**Table of bulk modulus, elastic constant C11 and density for crystals of three elements**

VASP calculations with LDA supplied the bulk modulus, elastic constant C11 and density of the 9 crystals of three elements tabulated below.

| crystal | structure | bulk modulus (GPa) | C11 (GPa) | density (g/cm³) |
|---|---|---|---|---|
| Bi2SeO2 | I4/mmm | 94 | 174 | 9.9 |
| LiAuSn2 | P-3m1 | 44 | 73 | 8.7 |
| LuInN2 | P3m1 | 133 | 224 | 8.6 |
| BaAgAs | P6_3/mmc | 58 | 128 | 6.9 |
| SnSiO4 | I4_1md | 235 | 450 | 5.9 |
| In4As3P | P-43m | 62 | 87 | 5.5 |
| Al6SbAs5 | P3m1 | 71 | 129 | 3.9 |
| TiSnS4 | I-4 | 23 | 31 | 3.5 |
| V3Al3N8 | P-6 | 175 | 223 | 3.4 |

Crystals with a higher elastic constant C11 tend to have a higher bulk modulus as well. Against the trend, LuInN2 combines a higher elastic constant C11 than V3Al3N8 (224 GPa versus 223 GPa) with a lower bulk modulus (133 GPa versus 175 GPa).